# Calculated lattice parameter a and electron–phonon coupling constant: crystals of space group Fd-3m

For each of 9 crystals of space group Fd-3m, the table gives lattice parameter a and electron–phonon coupling constant. These are r2SCAN results obtained with the unnamed plane-wave code.

```
crystal,a (Å),electron–phonon coupling λ
Ti2C,8.621,0.172
LiCd,6.673,0.409
WMo,6.321,0.311
LiAl,6.342,0.221
NaIn,7.327,0.230
TiW,6.355,0.830
VW,6.155,0.471
Zr2C,9.428,0.161
LiZn,6.098,0.429
```

The table shows a tendency toward a smaller lattice parameter a in crystals with a larger electron–phonon coupling constant. Compare LiCd and LiAl: electron–phonon coupling constant 0.409 against 0.221, lattice parameter a 6.673 Å against 6.342 Å. Here the larger electron–phonon coupling constant comes with a lattice parameter a that is larger.